The table brings together 7 crystals with the cubic perovskite structure and their lattice parameter a and bulk modulus, every figure the result of a calculation with PBE, run in SIESTA.

\begin{tabular}{lrr}
\hline
crystal & a (Å) & bulk modulus (GPa) \\
\hline
YAlO3 & 3.724 & 202.3 \\
LaAlO3 & 3.821 & 188.6 \\
SrFeO3 & 3.853 & 149.1 \\
RuPbO3 & 3.998 & 167.7 \\
BaRuO3 & 4.053 & 150.3 \\
KCoF3 & 4.090 & 78.5 \\
KZnF3 & 4.132 & 86.6 \\
\hline
\end{tabular}

As a loose trend, the lattice parameter a is smaller in those crystals whose bulk modulus is higher. The comparison of RuPbO3 with SrFeO3 goes against the trend. With 167.7 GPa to 149.1 GPa, RuPbO3 has the higher bulk modulus, but with 3.998 Å to 3.853 Å, its lattice parameter a is the larger of the two. No crystal in the table has a bulk modulus above that of YAlO3, which comes to 202.3 GPa, and none falls below that of KCoF3, at 78.5 GPa.